This table contains effective hole mass, band gap, volume per atom and density of 13 crystals of space group R3c that contain oxygen. The values come from PBEsol calculations run in Quantum ESPRESSO 7.5.

| crystal | hole mass (mₑ) | band gap (eV) | volume per atom (Å³) | density (g/cm³) |
|---|---|---|---|---|
| LiBiO3 | 1.96 | 0.782 | 11.656 | 7.519 |
| ZrCdO3 | 2.27 | 2.571 | 12.870 | 6.494 |
| NbCuO3 | 2.18 | 0.527 | 10.933 | 6.210 |
| ZnSiO3 | 1.99 | 3.735 | 8.421 | 5.579 |
| Ag3AsO3 | 1.18 | 1.878 | 13.816 | 7.667 |
| YGaO3 | 2.41 | 3.819 | 11.226 | 6.113 |
| MgSiO3 | 1.77 | 5.434 | 8.430 | 3.955 |
| BiFeO3 | 2.92 | 0.000 | 12.116 | 8.575 |
| LiNbO3 | 1.86 | 3.497 | 10.521 | 4.667 |
| TiRuO3 | 0.60 | 0.333 | 10.000 | 6.540 |
| ZnGeO3 | 2.47 | 1.698 | 9.558 | 6.463 |
| LaScO3 | 1.02 | 4.194 | 13.136 | 5.862 |
| MgTiO3 | 1.81 | 3.466 | 10.172 | 3.923 |

Of all entries, MgSiO3 shows the largest band gap (5.434 eV) and BiFeO3 the smallest (0.000 eV). Crystals with a higher density tend to have a smaller band gap. The tendency does not hold for LaScO3 compared with MgTiO3. With density values of 5.862 g/cm³ and 3.923 g/cm³, their band gaps are 4.194 eV and 3.466 eV, so the band gap of LaScO3 is larger. The density of ZrCdO3 (6.494 g/cm³) is close to that of TiRuO3 (6.540 g/cm³), while their band gaps are 2.571 eV and 0.333 eV.